# Crystals of space group P4/mmm, densities of states near the Fermi level

I ran LAK calculations in VASP on 15 crystals of space group P4/mmm to get their densities of states near the Fermi level. The table gives the results. The crystal structures were relaxed beforehand with PBE, not with the method used here. Mean atomic masses follow from the formulas and are given here only for comparison.

```
crystal,mean atomic mass (u),DOS within 0.2 eV of the Fermi level (states/eV per atom)
TaMoC2,75,0.46
TaMn6PtN2,73,0.43
RbHg4As3,139,0.33
Zn3SnS4,55,0.12
Rb2Sn2O5,54,0.05
LaTiSeO2,60,0.38
CoNiSi4,38,0.17
Ni4AgAuSn2,97,0.51
FeNiAu2,127,0.91
ReWO6,58,0.17
CaZnSn2,86,0.44
Sr2ZrNbO6,46,0.24
Ba2ZrNbO6,55,0.25
IrW,188,0.39
Mn6PtIrN2,74,0.66
```

Crystals with a higher mean atomic mass mostly have a higher density of states near the Fermi level as well, though not without exceptions. RbHg4As3 does not fit this: its mean atomic mass is higher than that of Mn6PtIrN2 (139 u against 74 u), yet its density of states near the Fermi level is lower (0.33 states/eV per atom against 0.66 states/eV per atom). Averaged over the 5 crystals that contain oxygen, the density of states near the Fermi level is 0.22 states/eV per atom. For the rest it is 0.44 states/eV per atom. Of all entries, FeNiAu2 comes out with the highest density of states near the Fermi level (0.91 states/eV per atom), while Rb2Sn2O5 has the lowest (0.05 states/eV per atom).